We calculate the bulk modulus, density, maximum zone-centre phonon frequency without LO shift and shear modulus of 7 crystals of space group C2/m with PBEsol, running the unnamed code, and collect the results in this table.

```
crystal     bulk modulus (GPa)  density (g/cm³)  max. phonon at Γ, no LO shift (cm⁻¹)  shear modulus (GPa)
Ca2Ge3O8                   141             4.67                                682.76                 61.7
Al5Cu3Ru2                  162             6.73                                373.19                 78.5
YSc4N5                     200             4.77                                612.95                151.9
ZrHfTi4N6                  284             7.48                                584.37                182.0
In2BiSbTe4                  40             7.07                                122.51                 25.3
LiAsSe2                     30             4.85                                262.65                 19.0
SrScC4                      88             3.59                               1722.34                 42.0
```

The density ranges from 3.59 g/cm³ for SrScC4 to 7.48 g/cm³ for ZrHfTi4N6. In most cases, a crystal whose density is higher has a lower maximum zone-centre phonon frequency without LO shift. ZrHfTi4N6 breaks the pattern relative to LiAsSe2. Its density is higher (7.48 g/cm³ against 4.85 g/cm³), while its maximum zone-centre phonon frequency without LO shift is higher (584.37 cm⁻¹ against 262.65 cm⁻¹).